Using PET-MAD-S 1.6 in UPET, longitudinal speed of sound, lattice parameter c and minimum optical phonon frequency were calculated for 9 crystals with the wurtzite structure, and the table gives the results.

| crystal | longitudinal speed of sound (km/s) | c (Å) | min. optical phonon at Γ (cm⁻¹) |
|---|---|---|---|
| HgTe | 2.75 | 7.65 | 22.2 |
| HgSe | 2.89 | 7.20 | 24.6 |
| GeSn | 4.00 | 7.14 | 46.1 |
| SiSn | 4.71 | 7.00 | 53.7 |
| GaAs | 4.72 | 6.61 | 63.0 |
| ZnSe | 4.33 | 6.57 | 54.6 |
| WN | 5.17 | 6.27 | 85.7 |
| InN | 5.55 | 5.71 | 87.2 |
| ZnO | 5.96 | 5.21 | 91.5 |

Crystals with a higher longitudinal speed of sound mostly have a higher minimum optical phonon frequency as well, though not without exceptions. Compare SiSn with ZnSe: SiSn has the higher longitudinal speed of sound, 4.71 km/s against 4.33 km/s, and still its minimum optical phonon frequency (53.7 cm⁻¹) is lower than that of ZnSe (54.6 cm⁻¹). At the top of the range, ZnO reaches a longitudinal speed of sound of 5.96 km/s. At the bottom stands HgTe with 2.75 km/s.